# The density and mean nearest-neighbour distance of crystals that contain tellurium from calculations

We use GPAW with WC to calculate the density and mean nearest-neighbour distance of 17 crystals that contain tellurium. The table shows the results. We obtain the mean atomic mass from the formula, not from the calculations.

| crystal | structure | mean atomic mass (u) | density (g/cm³) | mean nearest-neighbour distance (Å) |
|---|---|---|---|---|
| K3NaTe2O6 | P-3 | 41 | 3.76 | 2.139 |
| CaAlInTe2S2 | C2 | 72 | 3.98 | 2.457 |
| Al2TeC | I-42d | 48 | 4.34 | 2.170 |
| MgPbTeSe | P3m1 | 110 | 5.32 | 2.762 |
| Cd2TeS | Pmn2_1 | 96 | 5.52 | 2.590 |
| Zn2TeSe | P3m1 | 84 | 5.59 | 2.489 |
| BaTeO3 | P2_1/m | 63 | 5.70 | 2.045 |
| ZnTe | zinc blende | 96 | 5.77 | 2.623 |
| Cd2TeSe | P3m1 | 108 | 5.79 | 2.676 |
| TeO2 | P4_12_12 | 53 | 6.13 | 1.902 |
| TeO3 | R-3c | 44 | 6.30 | 1.924 |
| ZnCdHgTe3 | Imm2 | 127 | 6.59 | 2.723 |
| HgZnTe2 | P-4m2 | 130 | 6.99 | 2.681 |
| GaTlTe2 | I4/mcm | 132 | 7.49 | 2.839 |
| Ag4TeSe5 | I4/m | 95 | 7.55 | 2.718 |
| Hg2TeSe | P3m1 | 152 | 7.91 | 2.707 |
| PbTe | CsCl type | 167 | 9.31 | 3.385 |

The mean atomic mass and the mean nearest-neighbour distance mostly rise together: a higher mean atomic mass usually comes with a larger mean nearest-neighbour distance. Cd2TeSe does not follow this trend. Its mean atomic mass is higher than that of Ag4TeSe5 (108 u against 95 u), but its mean nearest-neighbour distance is smaller (2.676 Å against 2.718 Å). PbTe has the largest mean nearest-neighbour distance in the table (3.385 Å), and TeO2 has the smallest mean nearest-neighbour distance (1.902 Å). We see a steady rise of the mean nearest-neighbour distance along Zn2TeSe 2.489 Å, Cd2TeSe 2.676 Å, Hg2TeSe 2.707 Å, where each step swaps one element for the next heavier member of its group.